For 12 point defects in crystals that contain lead I computed maximum gap near the Fermi level and change in volume per atom at the r2SCAN level in the unnamed plane-wave code. The table gives the values.

| crystal | crystal structure | defect | max. gap near the Fermi level (eV) | change in volume (%) |
|---|---|---|---|---|
| WPb2O5 | C2/m | Ta-doped, cell of 32 atoms | 3.3 | −2.930 |
| SnPbTeS | R3m | In-doped, cell of 28 atoms | 0.3 | −2.909 |
| Pb4TeSe3 | Cmmm | S-doped, cell of 32 atoms | 0.6 | −1.682 |
| PbS | rock salt | 3.7% Ir | 0.6 | −1.581 |
| Pb3TeS2 | P-3m1 | Se-doped, cell of 24 atoms | 0.6 | −1.347 |
| PbTiO3 | P4mm | Ta-doped, cell of 40 atoms | 2.1 | −1.269 |
| PbSb2O6 | P-31m | Sn-doped, cell of 54 atoms | 2.5 | −1.111 |
| ZrTiPb2O6 | P4mm | In-doped, cell of 30 atoms | 0.9 | −0.079 |
| Mg2Pb4Se3S3 | Cm | As-doped, cell of 24 atoms | 0.6 | −0.010 |
| MgPbO3 | R3c | Ga-doped, cell of 40 atoms | 1.2 | 0.286 |
| Pb5Se3S2 | C2/m | 16.7% Cl | 0.5 | 0.534 |
| K2Ge2Pb2O7 | P-3 | Cs-doped, cell of 39 atoms | 3.6 | 2.167 |

- The largest value of change in volume per atom in this set, 2.167 %, is that of Cs-doped K2Ge2Pb2O7. The smallest, −2.930 %, is that of Ta-doped WPb2O5.
- Comparing the change in volume per atom with the maximum gap near the Fermi level, I find no consistent pattern.
- Averaged over the 3 crystals that contain tellurium, the change in volume per atom is −1.979 %, against −0.444 % for the remaining ones.
- With changes in volume per atom of −2.930 % and −2.909 %, Ta-doped WPb2O5 and In-doped SnPbTeS are nearly alike in this respect, but not in maximum gap near the Fermi level, which is 3.3 eV and 0.3 eV.